Here we look at 14 crystals of three elements. For each one, the band gap and effective electron mass were calculated with optB88-vdW, using CP2K. A separate method, PBE, was used to relax the crystal structures before these calculations were run.

```
crystal             band gap (eV)  electron mass (mₑ)
Sc5Al3N8 (P2/m)             0.565                0.26
Al5AgS8 (F-43m)             1.312                0.21
LiCuH2 (I-42d)              1.993                0.63
CsAu2Br3 (Cmcm)             1.286                0.41
CaClF (P4/nmm)              5.620                0.71
SrClF (P4/nmm)              5.944                0.39
Si4GeC5 (P3m1)              2.147                0.39
ZrHfO4 (I4_1/a)             4.350                0.85
CsAu2I3 (Cmcm)              1.409                0.29
Zr3TiO8 (Amm2)              2.694                2.37
CdPbTe2 (P3m1)              0.338                0.16
BaClF (P4/nmm)              5.431                0.57
MgZn5O6 (P31m)              1.119                0.18
Mg2Pb3Se5 (I4/mmm)          0.696                0.20
```

The band gap and the effective electron mass tend to rise together in this table, although not without exception. Compared with Zr3TiO8, SrClF has the larger band gap (5.944 eV against 2.694 eV), yet its effective electron mass of 0.39 mₑ is smaller than the 2.37 mₑ of Zr3TiO8.

Look at CaClF 0.71 mₑ, SrClF 0.39 mₑ, BaClF 0.57 mₑ. One element moves down its group each time, yet the effective electron mass does not change in a single direction. The effective electron mass ranges from 0.16 mₑ for CdPbTe2 up to 2.37 mₑ for Zr3TiO8.